## Table of density of states at the Fermi level, volume per atom and density for crystals that contain rhenium

Below are the density of states at the Fermi level, volume per atom and density for 9 crystals that contain rhenium. I computed every value with PBE+D3(BJ) in GPAW 26.7.0.

```
crystal,DOS at the Fermi level (states/eV per atom),volume per atom (Å³),density (g/cm³)
Re2SeS3 (P3m1),0.86,17.276,8.77
Re2TeSe3 (P3m1),0.82,20.249,10.07
ReSeS (R3m),0.70,17.806,9.24
ReSeS (P-3m1),0.62,17.866,9.21
HfReSe2S2 (P3m1),0.59,20.616,7.88
ReWSe2S2 (P3m1),0.53,18.216,9.00
ReMoSe2S2 (P3m1),0.51,18.107,7.71
ReSnSe2S2 (P3m1),0.48,20.706,7.04
ReWSeS3 (P3m1),0.34,17.644,8.55
```

The density of states at the Fermi level and the density tend to rise together in this table, although a few rows break the pattern. One exception is Re2SeS3: its density of states at the Fermi level is higher than that of ReSeS (R3m) (0.86 states/eV per atom against 0.70 states/eV per atom), yet its density is lower (8.77 g/cm³ against 9.24 g/cm³). ReMoSe2S2 and ReWSeS3 also go against the trend. ReMoSe2S2 has the higher density of states at the Fermi level of the two (0.51 states/eV per atom against 0.34 states/eV per atom), but its density is lower than that of ReWSeS3 (7.71 g/cm³ against 8.55 g/cm³). The density of states at the Fermi level runs from 0.34 states/eV per atom for ReWSeS3 up to 0.86 states/eV per atom for Re2SeS3.